Here we look at 12 crystals of space group P4/mmm that contain silicon. For each of them the table gives the elastic constant C11, bulk modulus, volume per atom and shear modulus, calculated with PET-OMat-S in UPET.

| crystal | C11 (GPa) | bulk modulus (GPa) | volume per atom (Å³) | shear modulus (GPa) |
|---|---|---|---|---|
| ZrPdSi2 | 152.00 | 135 | 15.9 | 27 |
| ZrNiSi2 | 178.58 | 130 | 14.6 | 55 |
| HfNiSi2 | 182.05 | 134 | 14.3 | 54 |
| TiNiSi2 | 188.10 | 144 | 12.8 | 51 |
| Ti2VMoSi8 | 203.61 | 154 | 13.8 | 88 |
| Nb5WSi4 | 227.49 | 175 | 16.1 | 24 |
| AlCo5Si4 | 227.52 | 190 | 11.0 | 50 |
| Nb2VMoSi8 | 252.32 | 170 | 14.0 | 120 |
| Pt4SiGe | 253.87 | 182 | 16.4 | 56 |
| Mo2SiN | 283.89 | 210 | 13.1 | 44 |
| Ru6SiGe | 307.81 | 240 | 13.9 | 38 |
| VW2MoSi8 | 338.06 | 199 | 13.5 | 154 |

Crystals with a higher elastic constant C11 tend to have a higher bulk modulus as well. The tendency is not without exceptions. Compare ZrNiSi2 with ZrPdSi2: the elastic constant C11 of ZrNiSi2, 178.58 GPa, is higher than the 152.00 GPa of ZrPdSi2, and yet the bulk modulus of ZrNiSi2, 130 GPa, is lower than that of ZrPdSi2, 135 GPa.

Calculations of this kind do not tell us whether all of these crystals can actually be made, and some of them exist only on paper.